Collected here are the volume per atom and band gap of 16 crystals that contain calcium. None of the values is taken from experiment, since each was obtained in a PBE calculation with Quantum ESPRESSO 7.5.

```
crystal,structure,volume per atom (Å³),band gap (eV)
CaAs2O6,P-31m,12.1,3.2
CaSi,NiAs type,25.1,0.0
CaMoO4,I4_1/amd,15.4,3.8
Ca2ScNbO6,P4/mmm,13.1,1.4
CsCaYTe3,Cmcm,42.2,1.5
Ca3Li,Cu3Au type,37.6,0.0
SrCaTiO4,I4mm,13.3,1.9
CaFeO2,P4/mmm,11.9,0.0
CaHg,CsCl type,27.4,0.0
Ca4Nb2O9,P-3m1,14.5,3.1
SrCaO2,P4/mmm,15.9,3.4
CsCaBr3,P6_3/mmc,39.9,4.2
BaCaS2,P4/mmm,28.9,2.2
SrCa3Pb12,Im-3m,31.0,0.0
SrCaAl2O6,P4/mmm,11.0,0.0
Ca2PbH6,P-3m1,14.0,0.0
```

Across this table, the volume per atom and the band gap show no clear relation to each other. It is known that PBE usually overestimates volumes a little, so the resulting densities are slightly too low.